# Shear modulus, transverse speed of sound, volume per atom and Poisson's ratio for crystals of space group Pm that contain nitrogen

This memo covers 11 crystals of space group Pm that contain nitrogen. Their shear modulus, transverse speed of sound, volume per atom and Poisson's ratio were calculated with SevenNet 0.13.0 using SevenNet-l3i5, and the results are tabulated below.

| crystal | shear modulus (GPa) | transverse speed of sound (km/s) | volume per atom (Å³) | Poisson's ratio |
|---|---|---|---|---|
| GaIn3As2N2 | 18.5 | 1.7 | 20.052 | 0.3706 |
| GaInAsN | 22.7 | 2.0 | 19.180 | 0.3496 |
| HfTiRu2N2 | 63.2 | 2.5 | 12.338 | 0.3761 |
| AlIn3N4 | 60.5 | 3.2 | 14.597 | 0.3130 |
| Nb3Al3N8 | 42.0 | 3.2 | 13.693 | 0.3398 |
| Sc2AlIn3N6 | 77.8 | 3.5 | 11.892 | 0.3092 |
| Zr2Hf4C3N3 | 137.0 | 3.5 | 12.348 | 0.2585 |
| V2W3C2N3 | 155.3 | 3.6 | 9.889 | 0.3125 |
| Al2Ga2PN3 | 58.2 | 3.7 | 13.056 | 0.2978 |
| HfSi5N8 | 61.0 | 3.7 | 11.671 | 0.3611 |
| Al3GaPN3 | 64.8 | 4.2 | 12.761 | 0.3000 |

At the top of the range for shear modulus is V2W3C2N3, with 155.3 GPa. At the bottom is GaIn3As2N2, with 18.5 GPa. The data suggest that the volume per atom is generally smaller for crystals with a higher shear modulus. Compare Zr2Hf4C3N3 with HfSi5N8: shear modulus 137.0 GPa against 61.0 GPa, volume per atom 12.348 Å³ against 11.671 Å³. Here the higher shear modulus comes with a larger volume per atom, contrary to the tendency. The 4 crystals that contain gallium have a mean shear modulus of 41.0 GPa, against 85.3 GPa for the remainder.